I calculated the shear modulus, density, longitudinal speed of sound and transverse speed of sound of 7 crystals that contain indium with PET-OMat-S, using UPET, and collected the results in the following table.

```
crystal         structure  shear modulus (GPa)  density (g/cm³)  longitudinal speed of sound (km/s)  transverse speed of sound (km/s)
In6FeOs            Pmn2_1                   45             8.67                               3.963                              2.28
MnInNiCu           P4/mmm                   28             8.49                               4.285                              1.83
GaIn3Bi4            P-43m                   13             6.69                               2.691                              1.39
Ga2InN3              Imm2                   85             6.27                               6.441                              3.68
AlIn3Cu2Au2Te8         C2                   17             6.22                               3.257                              1.64
GaIn3As2N2           Fmm2                   33             5.92                               4.510                              2.37
Y2Ga9InN12             P1                   68             5.74                               6.377                              3.44
```

Of all the crystals in the table, Ga2InN3 had the highest longitudinal speed of sound (6.441 km/s), and GaIn3Bi4 had the lowest longitudinal speed of sound (2.691 km/s). Crystals with a higher transverse speed of sound tended to have a higher longitudinal speed of sound as well. An exception to this was In6FeOs: its transverse speed of sound (2.28 km/s) was higher than that of MnInNiCu (1.83 km/s), but its longitudinal speed of sound (3.963 km/s) was lower than that of MnInNiCu (4.285 km/s).